We calculated the band gaps of 6 crystals that contain zinc with MGGAC, using VASP 6.6.1. The results are summarized in the table. Structural relaxation was done beforehand, with PBEsol. Unlike the other columns, the mean atomic mass is taken from the formula, not calculated.

| crystal | mean atomic mass (u) | band gap (eV) |
|---|---|---|
| Mg2ZnCdTe4 (Cm) | 92.1 | 2.7 |
| Mg2ZnHgTe4 (Cm) | 103.1 | 2.1 |
| Mg2ZnPbTe4 (Cm) | 103.9 | 1.7 |
| ScZnAu6 (P4/mmm) | 161.5 | 0.0 |
| TiZnAu6 (P4/mmm) | 161.9 | 0.0 |
| NbZnAu6 (P4/mmm) | 167.5 | 0.0 |

The 3 crystals that contain tellurium have a mean band gap of 2.2 eV, while the others have a mean of 0.0 eV. On the whole, the band gap and the mean atomic mass move in opposite directions: a larger band gap mostly goes with a lower mean atomic mass.